# Calculated net spin moment per atom and Debye temperature for crystals that contain gadolinium

Listed below are net spin moment per atom and Debye temperature of 10 crystals that contain gadolinium. All values were calculated with r2SCAN using the unnamed code.

| crystal | structure | net moment per atom (μB) | elastic Debye temperature (K) |
|---|---|---|---|
| Gd2C | R-3m | 5.16 | 216.89 |
| GdGa3O6 | C2/m | 0.70 | 457.30 |
| Gd3GaO6 | R3 | 2.10 | 377.89 |
| Gd2O3 | P-4m2 | 2.80 | 329.53 |
| Gd4BiSbO4 | Pmmn | 2.80 | 249.63 |
| GdGaO3 | R3c | 1.40 | 463.91 |
| GdScO3 | Pnma | 1.40 | 522.11 |
| GdY3Sc4O12 | Pm | 0.35 | 586.07 |
| Gd4BiSbN4 | P4/mmm | 2.46 | 185.49 |
| Gd4BiSbO4 | P4/mmm | 2.80 | 248.63 |

Of all entries, GdY3Sc4O12 has the highest Debye temperature (586.07 K) and Gd4BiSbN4 the lowest (185.49 K). Broadly, net spin moment per atom falls as Debye temperature rises. Gd2O3 and Gd4BiSbN4 go against this tendency. The Debye temperature of Gd2O3 is 329.53 K and that of Gd4BiSbN4 is 185.49 K, but the net spin moment per atom of Gd2O3, 2.80 μB, is larger than that of Gd4BiSbN4, 2.46 μB. Split by whether they contain antimony, the crystals give mean Debye temperatures of 227.92 K for the 3 that do and 421.96 K for the others.